### Table of volume per atom, formation energy and density for crystals that contain sulfur

I ran PBE calculations in VASP for 15 crystals that contain sulfur, and the table collects their volume per atom, formation energy and density.

```
crystal            volume per atom (Å³)  formation energy (eV/atom)  density (g/cm³)
Cd2HgSe2S (P3m1)                 28.871                     -0.4758            5.899
Cd2SnSeS2 (P3m1)                 28.503                     -0.4337            4.725
Hg5SeS4 (R3m)                    27.767                     -0.1350            7.237
BaPbBiSbS6 (Cm)                  27.080                     -0.5652            5.320
Zr2HfGeS8 (C222)                 24.456                     -1.0586            3.904
HgSn3S4 (R-3m)                   24.138                     -0.2890            5.890
InCuSeS (P3m1)                   23.863                     -0.3856            5.034
InCuSeS (Cc)                     23.583                     -0.4622            5.094
K2TaNbS6 (P4/mmm)                23.055                     -0.9723            3.921
MgZn2CdS4 (P3m1)                 22.325                     -0.8910            3.679
HfSnS4 (R-3m)                    22.203                     -0.6326            5.303
HfSnS4 (I4_1/a)                  21.190                     -0.8110            5.556
TaBiS2 (R-3m)                    20.458                      0.0172            9.214
LiNbSO (Imm2)                    15.805                     -1.6032            3.885
Fe2S3 (R-3c)                     13.761                     -0.4116            5.017
```

Density ranges from 3.679 g/cm³ for MgZn2CdS4 up to 9.214 g/cm³ for TaBiS2. Where the formation energy is higher, the density is usually higher too.

One exception is Cd2SnSeS2: its formation energy is higher than that of HfSnS4 (I4_1/a) (-0.4337 eV/atom against -0.8110 eV/atom), yet its density is lower (4.725 g/cm³ against 5.556 g/cm³). A further case is InCuSeS (P3m1) compared with Cd2HgSe2S. Its formation energy is higher (-0.3856 eV/atom versus -0.4758 eV/atom), and still the density comes out lower for InCuSeS (P3m1), at 5.034 g/cm³ against 5.899 g/cm³ for Cd2HgSe2S. For the crystals that contain mercury, 3 in all, the density averages 6.342 g/cm³. For the remaining ones it averages 5.054 g/cm³.

Compared with measurement, PBE volumes are usually slightly larger, and the densities correspondingly slightly smaller.